The values of density of states near the Fermi level and maximum shift of a host atom in the table come from r2SCAN calculations in VASP on 12 oxygen vacancies.

```
crystal	crystal structure	defect	DOS within 0.4 eV of the Fermi level (states/eV per atom)	max. shift of a host atom (Å)
Hf5N5O2	C2/m	O vacancy, cell of 35 atoms	0.1	0.100
HfTi2NbO8	Pmmm	O vacancy (next to 2 Nb and 1 Ti), cell of 35 atoms	0.2	0.228
ReW2O9	Cmmm	O vacancy (site 1 of 4), cell of 23 atoms	0.2	0.254
TaWO4	Cmmm	O vacancy (next to 1 Ta and 2 W), cell of 23 atoms	0.3	0.231
BaCoO3	P6_3/mmc	O vacancy, cell of 29 atoms	0.3	0.156
Ba2TiNbO6	P4/mmm	O vacancy (next to 1 Nb and 1 Ti), cell of 29 atoms	0.3	0.048
TaNb2VO8	Cmm2	O vacancy (site 2 of 4), cell of 23 atoms	0.4	0.160
TiRuO4	P-42_1m	O vacancy (next to 1 Ru and 2 Ti), cell of 23 atoms	0.4	0.360
Ir2RuWO8	Cmm2	O vacancy (site 2 of 4), cell of 23 atoms	0.4	0.226
RuWO4	Cmmm	O vacancy (next to 2 Ru and 1 W), cell of 23 atoms	0.4	0.103
IrO2	rutile	O vacancy, cell of 23 atoms	0.5	0.208
Sr3AlO	Pm-3m	O vacancy, cell of 39 atoms	0.7	0.134
```

The O vacancy in TiRuO4 shows the largest maximum shift of a host atom in the table (0.360 Å), while the O vacancy in Ba2TiNbO6 shows the smallest (0.048 Å). The maximum shift of a host atom does not follow the density of states near the Fermi level in any clear way here.